We run CP2K 2026.2 with optB88-vdW on 16 crystals of two elements and report their calculated volume per atom and formation energy in the table. The column for mean atomic mass follows directly from each formula and involves no calculation of the crystal.

| crystal | volume per atom (Å³) | formation energy (eV/atom) | mean atomic mass (u) |
|---|---|---|---|
| AuSi4 (Ccce) | 16.9 | 0.3854 | 62 |
| Cd3As2 (Pn-3m) | 27.5 | 0.0885 | 97 |
| SiGe (wurtzite) | 22.2 | 0.0648 | 50 |
| TiW3 (Ama2) | 16.3 | 0.0503 | 150 |
| Nb4W5 (P-3m1) | 16.9 | -0.0632 | 143 |
| MoC (NiAs type) | 10.4 | -0.1191 | 54 |
| TiZn (CsCl type) | 15.6 | -0.1920 | 57 |
| GaRu (CsCl type) | 14.0 | -0.2123 | 85 |
| TiGe2 (Cmcm) | 17.0 | -0.3131 | 64 |
| CaCd2 (P6/mmm) | 26.4 | -0.3584 | 88 |
| Ti2Rh (I4/mcm) | 16.5 | -0.4595 | 66 |
| TaAs (I4_1md) | 17.8 | -0.4759 | 128 |
| MoN (WC type) | 10.3 | -0.5584 | 55 |
| TiTe (WC type) | 22.0 | -0.5786 | 88 |
| YAl2 (cubic Laves) | 20.3 | -0.5813 | 48 |
| LuPt3 (Cu3Au type) | 17.0 | -1.0941 | 190 |

At 27.5 Å³, the volume per atom of Cd3As2 exceeds that of every other crystal here, and at 10.3 Å³, the volume per atom of MoN falls below all the rest. Across the table, the volume per atom gives no clear guide to the mean atomic mass. The volume per atom barely separates Nb4W5 (16.9 Å³) from TiGe2 (17.0 Å³), yet their mean atomic mass differs clearly, at 143 u and 64 u.